Using GPAW with PBE, the surface energy, net spin moment per atom and density of states near the Fermi level were calculated for 6 films with (001) faces, and the results are collected below.

| crystal | crystal structure | film | surface energy (J/m²) | net moment per atom (μB) | DOS within 0.2 eV of the Fermi level (states/eV per atom) |
|---|---|---|---|---|---|
| Co3Se4(001) | C2/m | 10.7 Å | 1.018 | 0.2 | 0.8 |
| NiO(001) | rock salt | 8.4 Å | 0.627 | 0.9 | 0.5 |
| FeNi(001) | P2/m | 22.6 Å | 1.990 | 1.7 | 0.9 |
| FeCo4(001) | Immm | 6.3 Å | 2.423 | 1.9 | 1.1 |
| MnFe2Co2(001) | C2/m | 13.6 Å | 2.548 | 2.3 | 1.0 |
| Fe(001) | bcc | 17.0 Å | 2.548 | 2.4 | 1.1 |

Surface energy and density of states near the Fermi level broadly go together in this set, with a higher surface energy usually matched by a higher density of states near the Fermi level. The tendency does not hold for MnFe2Co2(001) and FeCo4(001). Although MnFe2Co2(001) has a higher surface energy (2.548 J/m², against 2.423 J/m² for FeCo4(001)), its density of states near the Fermi level of 1.0 states/eV per atom is lower than the 1.1 states/eV per atom of FeCo4(001).